Listed here are surface energy and ionisation energy for 9 films that contain oxygen. The values were obtained from calculations with PBE in the unnamed code.

```
crystal        crystal structure    film  surface energy (J/m²)  ionisation energy (eV)
Y2O3(11-20)                P-3m1   7.3 Å                    1.3                    4.37
InCuO2(11-20)                R3m   7.0 Å                    0.6                    4.62
GaCuO2(10-10)           P6_3/mmc   7.9 Å                    0.6                    5.02
Ba2YNbO6(110)              Fm-3m  12.0 Å                    1.1                    5.22
Fe2TeO6(001)            P4_2/mnm   9.0 Å                    0.9                    5.57
MgGeO3(001)                 C2/m  11.5 Å                    1.2                    6.29
TaNbO5(010)               P2_1/m   7.7 Å                    0.6                    6.51
Ga2O3(11-20)                 R-3  10.2 Å                    0.9                    7.64
SnO2(100)                 rutile   9.7 Å                    1.1                    7.99
```

Within this set, the ionisation energy and the surface energy vary without a clear connection. SnO2(100) shows the highest ionisation energy of the table and Y2O3(11-20) the lowest.